**On the maximum shift of a host atom, outward shift of the neighbours and defect formation energy of point defects in crystals that contain gallium**

Calculations with SevenNet-l3i5 in SevenNet were made for 13 point defects in crystals that contain gallium, and the maximum shift of a host atom, outward shift of the neighbours and defect formation energy obtained from them are listed below.

<table>
<tr><th>crystal</th><th>crystal structure</th><th>defect</th><th>max. shift of a host atom (Å)</th><th>mean outward shift of neighbours (Å)</th><th>defect formation energy (eV)</th></tr>
<tr><td>GaP</td><td>I-4m2</td><td>Ga vacancy, +1.2% biaxial strain in the (001) plane, cell of 31 atoms</td><td>0.129</td><td>−0.127</td><td>2.27</td></tr>
<tr><td>Al3GaSb4</td><td>P-43m</td><td>Sb-on-Al antisite, cell of 32 atoms</td><td>0.197</td><td>0.196</td><td>1.36</td></tr>
<tr><td>AlGaIn2N4</td><td>Pm</td><td>Ga vacancy, cell of 31 atoms</td><td>0.420</td><td>0.320</td><td>6.71</td></tr>
<tr><td>Ga3AlN4</td><td>P-43m</td><td>Ga-on-Al antisite, cell of 32 atoms</td><td>0.054</td><td>0.054</td><td>1.90</td></tr>
<tr><td>Ga3B4As7</td><td>R3m</td><td>Ga vacancy (site 1 of 3), cell of 41 atoms</td><td>0.321</td><td>−0.235</td><td>0.65</td></tr>
<tr><td>GaInAs2</td><td>R3m</td><td>As-on-In antisite, cell of 28 atoms</td><td>0.109</td><td>−0.085</td><td>0.86</td></tr>
<tr><td>Ga3AlAs4</td><td>P3m1</td><td>As vacancy (site 1 of 4), cell of 31 atoms</td><td>0.034</td><td>0.000</td><td>3.30</td></tr>
<tr><td>GaAlN2</td><td>P3m1</td><td>Ga-on-Al antisite (site 1 of 2), cell of 32 atoms</td><td>0.060</td><td>0.048</td><td>1.88</td></tr>
<tr><td>AlGa6SbAs6</td><td>Cm</td><td>Sb-on-Ga antisite (site 3 of 6), cell of 28 atoms</td><td>0.212</td><td>0.181</td><td>1.43</td></tr>
<tr><td>GaAlAs2</td><td>Cm</td><td>Al vacancy (site 2 of 3), cell of 23 atoms</td><td>0.259</td><td>−0.246</td><td>2.49</td></tr>
<tr><td>Ga5As4P</td><td>R3m</td><td>As-on-Ga antisite (site 4 of 5), cell of 30 atoms</td><td>0.082</td><td>0.068</td><td>1.16</td></tr>
<tr><td>NaGaO2</td><td>R-3m</td><td>O vacancy, cell of 27 atoms</td><td>0.054</td><td>−0.051</td><td>5.57</td></tr>
<tr><td>Al2Ga5As5P2</td><td>R3m</td><td>Ga vacancy (site 5 of 5), cell of 41 atoms</td><td>0.307</td><td>−0.117</td><td>2.92</td></tr>
</table>

The outward shift of the neighbours and the maximum shift of a host atom did not show any clear connection here. The defect energies referred to neutral defects and to atoms exchanged with the pure elements.